### Screening results: mean nearest-neighbour distance, Fermi velocity and density for crystals that contain lead

Here are 19 crystals that contain lead with their mean nearest-neighbour distance, Fermi velocity and density. Every value was computed with PBE, and the runs were done in CP2K 2026.2.

| crystal | mean nearest-neighbour distance (Å) | mean Fermi velocity (×10⁵ m/s) | density (g/cm³) |
|---|---|---|---|
| Al2Pb (antifluorite) | 3.004 | 9.045 | 5.20 |
| SiGe2Pb (P3m1) | 2.534 | 4.184 | 5.71 |
| SiSn2Pb (R3m) | 2.728 | 5.733 | 5.72 |
| SiGe2Pb (R3m) | 2.520 | 5.952 | 5.75 |
| Ge3Pb (R3m) | 2.577 | 6.032 | 6.14 |
| SrPb (Cmcm) | 3.342 | 5.008 | 6.44 |
| SnPbBiP (R3m) | 2.821 | 7.252 | 6.66 |
| ZnPbSeS (P4/mmm) | 2.846 | 7.033 | 6.68 |
| GePbBiP (R3m) | 2.736 | 6.835 | 6.73 |
| GeSnPb2 (R3m) | 2.843 | 6.155 | 6.81 |
| Ti2SiPb (P-6m2) | 2.650 | 2.787 | 6.83 |
| LiPb (CsCl type) | 3.127 | 14.326 | 7.56 |
| SnPbBiSb (R3m) | 3.185 | 6.764 | 7.67 |
| GaPb (I-4m2) | 2.986 | 10.154 | 8.56 |
| GePb (I-4m2) | 2.993 | 11.324 | 8.70 |
| TiPbN2 (R-3m) | 2.276 | 3.007 | 8.74 |
| Ag2Pb (antifluorite) | 2.931 | 10.030 | 9.05 |
| TaPbSe2 (P-6m2) | 2.728 | 4.940 | 9.08 |
| Re2Pb (I4/mmm) | 2.712 | 4.683 | 16.66 |

Among these crystals, LiPb has the highest Fermi velocity, at 14.326 ×10⁵ m/s, while Ti2SiPb has the lowest Fermi velocity, at 2.787 ×10⁵ m/s. Crystals with a higher Fermi velocity mostly have a larger mean nearest-neighbour distance as well, though the trend is not strict. An exception to this trend shows up with SnPbBiP and SrPb. Although SnPbBiP has the higher Fermi velocity of the two (7.252 ×10⁵ m/s against 5.008 ×10⁵ m/s), its mean nearest-neighbour distance is smaller, at 2.821 Å against 3.342 Å. Averaged over the 4 crystals that contain silicon, the Fermi velocity is 4.664 ×10⁵ m/s. For the others it is 7.506 ×10⁵ m/s.